### Computed minimum direct gaps for crystals of space group P3m1 that contain sulfur

Calculated values of minimum direct gaps for 15 crystals of space group P3m1 that contain sulfur are collected in the table. The calculations used WC in Elk 10.4.9. All structures come from an earlier relaxation with PBEsol, a different method. The mean atomic mass needs no calculation of the crystal, since the formula fixes it.

| crystal | minimum direct gap (eV) | mean atomic mass (u) |
|---|---|---|
| Pb3TeSeS | 0.346 | 143.37 |
| HgPbSeS | 0.744 | 129.71 |
| Zn2Pb2Te2SeS | 1.269 | 113.92 |
| CdHgS2 | 0.146 | 94.28 |
| ZnHgSeS | 0.176 | 94.25 |
| Zn2Cd2Te2SeS | 0.593 | 90.23 |
| ZnHgS2 | 0.348 | 82.52 |
| Ge3TeSeS | 0.350 | 76.09 |
| Zn2HgS3 | 0.616 | 71.25 |
| Zn2Be2Te2SeS | 1.007 | 64.38 |
| Zn2CdS3 | 1.373 | 56.56 |
| MgCdS2 | 1.869 | 50.21 |
| MgZnCdS3 | 1.602 | 49.71 |
| MgZn3S4 | 2.202 | 43.59 |
| MgZn2S3 | 2.224 | 41.87 |

In most cases, the mean atomic mass is lower where the minimum direct gap is larger. Zn2Pb2Te2SeS runs against this: its minimum direct gap is larger than that of Ge3TeSeS (1.269 eV against 0.350 eV), yet its mean atomic mass, 113.92 u, is higher than the 76.09 u of Ge3TeSeS. With a minimum direct gap of 0.346 eV and 0.348 eV, Pb3TeSeS and ZnHgS2 are close, but their mean atomic mass differs clearly, 143.37 u against 82.52 u. The minimum direct gap is largest for MgZn2S3 (2.224 eV) and smallest for CdHgS2 (0.146 eV).